Below are shortest interatomic distance, width of the top valence band, density and c/a ratio for 7 crystals of two elements, as obtained from calculations with r2SCAN in the unnamed plane-wave code.

| crystal | shortest distance (Å) | top valence band width (eV) | density (g/cm³) | c/a |
|---|---|---|---|---|
| Mg3Sb2 (P-3m1) | 2.820 | 2.59 | 4.01 | 1.587 |
| HgBr2 (rutile) | 2.735 | 0.72 | 6.09 | 0.571 |
| CdSe (wurtzite) | 2.655 | 1.67 | 5.51 | 1.631 |
| CdS (wurtzite) | 2.544 | 1.66 | 4.72 | 1.625 |
| ZnS (wurtzite) | 2.333 | 2.18 | 4.13 | 1.641 |
| BP (wurtzite) | 1.959 | 5.12 | 2.97 | 1.660 |
| GaN (wurtzite) | 1.946 | 2.85 | 6.11 | 1.628 |

The data show a tendency for shortest interatomic distance to decrease as c/a ratio increases: entries with a larger c/a ratio mostly have a smaller shortest interatomic distance. The tendency does not hold for ZnS compared with GaN. With c/a ratio values of 1.641 and 1.628, their shortest interatomic distances are 2.333 Å and 1.946 Å, so the shortest interatomic distance of ZnS is larger. Of all entries, BP shows the largest c/a ratio (1.660) and HgBr2 the smallest (0.571). Similar c/a ratio does not imply similar shortest interatomic distance: CdS (1.625, 2.544 Å) and GaN (1.628, 1.946 Å) are an example.